## Calculated transverse speed of sound, bulk modulus and Young's modulus for a set of crystals of space group R-3m

For each of 11 crystals of space group R-3m, we calculated the transverse speed of sound, bulk modulus and Young's modulus with SevenNet-0+D3(BJ), using SevenNet.

```
crystal      transverse speed of sound (km/s)  bulk modulus (GPa)  Young's modulus (GPa)
In4SiGe3O14                              3.50               213.2                    218
Cs2CdS2O6                                1.32                30.9                     23
Cs2CdTe2O6                               1.73                42.1                     43
KNa4AuSb2                                1.16                22.6                     16
SnSiO4                                   3.10               100.6                     69
Y4HfGe3O14                               3.82               190.3                    237
KNa4AgSb2                                1.20                22.3                     15
In4Si3GeO14                              3.66               221.2                    226
ScGa6InN8                                3.46               205.1                    223
ScAl6InN8                                5.27               221.8                    341
La3YZr4O14                               3.64               161.6                    200
```

Of all the crystals in the table, ScAl6InN8 has the highest bulk modulus (221.8 GPa) and KNa4AgSb2 has the lowest bulk modulus (22.3 GPa). Sorting the table by bulk modulus shows the Young's modulus mostly increasing along with it. The rule does not hold for every pair. Although In4SiGe3O14 has the higher bulk modulus (213.2 GPa, compared with 190.3 GPa for Y4HfGe3O14), its Young's modulus of 218 GPa is lower than the 237 GPa of Y4HfGe3O14. Averaged over the 4 crystals that contain indium, the bulk modulus is 215.3 GPa. For the remaining crystals the mean is 81.5 GPa.